**Table of mean nearest-neighbour distance, density and formation energy for crystals that contain iridium**

Listed below are 10 crystals that contain iridium with their mean nearest-neighbour distance, density and formation energy, as obtained from r2SCAN+rVV10 calculations in the unnamed plane-wave code.

```
crystal      structure  mean nearest-neighbour distance (Å)  density (g/cm³)  formation energy (eV/atom)
Al5Ir           I4/mcm                                2.560            5.483                      -0.473
CoIr2Si6          Immm                                2.332            7.966                      -0.479
Al4CoIr2          R-3m                                2.497            9.224                      -0.758
Al2CuIr        Heusler                                2.580            9.724                      -0.619
Ir3SiO8           Immm                                1.852           10.259                      -1.396
TiIrSi           P-62m                                2.485           10.355                      -1.042
LiCoIrSi          R-3m                                2.358           10.830                      -0.504
Mn3Cr3Ir2        P-6m2                                2.477           12.518                       0.197
Mn3Ir         P6_3/mmc                                2.429           13.112                       0.120
ThIr2      cubic Laves                                2.859           18.308                      -0.858
```

In this table, the formation energy does not follow the mean nearest-neighbour distance in any clear way. Of the crystals listed, 4 contain silicon. Their mean formation energy is -0.855 eV/atom, against -0.398 eV/atom for the remaining entries. Of all entries, Mn3Cr3Ir2 has the highest formation energy, at 0.197 eV/atom, and Ir3SiO8 the lowest, at -1.396 eV/atom.